Table 1 gives calculated values of Fermi velocity and density of states near the Fermi level for 13 crystals of three elements. The calculations used HSE06 and were run in the unnamed code. The atomic positions and cell shapes had been optimised with r2SCAN in advance. The mean atomic mass requires no calculation beyond the formula of each crystal.

| crystal | structure | mean Fermi velocity (×10⁵ m/s) | mean atomic mass (u) | DOS within 0.2 eV of the Fermi level (states/eV per atom) |
|---|---|---|---|---|
| La2ZnSi | Amm2 | 2.58 | 93 | 0.649 |
| CuPtMo2 | Pmm2 | 4.71 | 113 | 0.429 |
| InNiAu2 | P4/mmm | 7.35 | 142 | 0.413 |
| La2GaIn | P4/mmm | 4.80 | 116 | 0.401 |
| InNiCu2 | P4/mmm | 8.69 | 75 | 0.327 |
| Nb2AlC | R3m | 6.03 | 56 | 0.317 |
| Al2NiRu | Heusler | 5.09 | 53 | 0.305 |
| AgPtBi2 | P-3m1 | 8.97 | 180 | 0.299 |
| ZrNbC2 | R-3m | 7.67 | 52 | 0.267 |
| InNi2Cu | P4/mmm | 6.86 | 74 | 0.229 |
| Zn2CuAg | P4/mmm | 13.92 | 76 | 0.197 |
| MgZnSn | half-Heusler | 9.59 | 69 | 0.192 |
| AlCuPt2 | P4/mmm | 7.80 | 120 | 0.158 |

The Fermi velocity ranges from 2.58 ×10⁵ m/s for La2ZnSi to 13.92 ×10⁵ m/s for Zn2CuAg. Crystals with a higher Fermi velocity tend to have a lower density of states near the Fermi level. The trend does not hold for InNiCu2 relative to InNi2Cu. The Fermi velocity is higher for InNiCu2 (8.69 ×10⁵ m/s) than for InNi2Cu (6.86 ×10⁵ m/s). The density of states near the Fermi level of InNiCu2 (0.327 states/eV per atom) is nonetheless higher than that of InNi2Cu (0.229 states/eV per atom).